The table below lists the densities of states near the Fermi level of 9 crystals of two elements, calculated with vdW-DF in SIESTA. Before these calculations, the structures were relaxed with PBEsol. The mean atomic mass follows from the formula, so it is not a calculated result.

```
crystal              mean atomic mass (u)  DOS within 0.2 eV of the Fermi level (states/eV per atom)
Zr3Hg (Pm-3n)                       118.6                                                      0.697
Zr3Au (Pm-3n)                       117.7                                                      1.091
Zr3Sn (Pm-3n)                        98.1                                                      1.387
AgAu (NiAs type)                    152.4                                                      0.260
AlNi7 (I4/mmm)                       54.7                                                      1.247
YIr2 (cubic Laves)                  157.8                                                      0.559
Ni4W (I4/m)                          83.7                                                      0.891
ZrCo2 (cubic Laves)                  69.7                                                      1.205
ZrV2 (cubic Laves)                   64.4                                                      1.811
```

- The mean atomic mass and the density of states near the Fermi level tend to move in opposite directions: a higher mean atomic mass usually comes with a lower density of states near the Fermi level.
- Zr3Sn goes against this trend. Its mean atomic mass is higher than that of ZrCo2, 98.1 u against 69.7 u. Yet its density of states near the Fermi level is higher, 1.387 states/eV per atom against 1.205 states/eV per atom.
- Averaged over the 5 crystals that contain zirconium, the density of states near the Fermi level is 1.238 states/eV per atom, compared with 0.739 states/eV per atom for the rest.
- At 1.811 states/eV per atom, the density of states near the Fermi level of ZrV2 is the highest listed here. The lowest value, 0.260 states/eV per atom, is that of AgAu.